Calculated formation energy and lattice parameter a of crystals of space group P-6m2 that contain sulfur

For this exercise we take 11 crystals of space group P-6m2 that contain sulfur and tabulate their formation energy and lattice parameter a. Every value was calculated with r2SCAN+rVV10, using VASP.

```
crystal   formation energy (eV/atom)  a (Å)
HgPbS2                       -0.2070  4.159
MnTeS                        -0.4245  3.566
WSnS4                        -0.5125  3.367
ZnSnS2                       -0.5623  3.810
NbSnS4                       -0.7303  3.461
Mo3SnS8                      -0.7757  3.279
WMoSe2S2                     -0.8203  3.236
VWS4                         -1.0398  3.172
NbWS4                        -1.0797  3.256
TaWS4                        -1.0964  3.247
HfMoS4                       -1.2688  3.348
```

Crystals with a larger lattice parameter a tend, on the whole, to have a higher formation energy as well. Compare HfMoS4 with WMoSe2S2. The lattice parameter a of HfMoS4 is larger (3.348 Å against 3.236 Å), while its formation energy is lower (-1.2688 eV/atom against -0.8203 eV/atom). The 5 crystals that contain tungsten have a mean lattice parameter a of 3.256 Å, while the others average 3.604 Å. With lattice parameters a of 3.367 Å and 3.348 Å, WSnS4 and HfMoS4 are close in lattice parameter a. Their formation energies, however, are -0.5125 eV/atom and -1.2688 eV/atom respectively.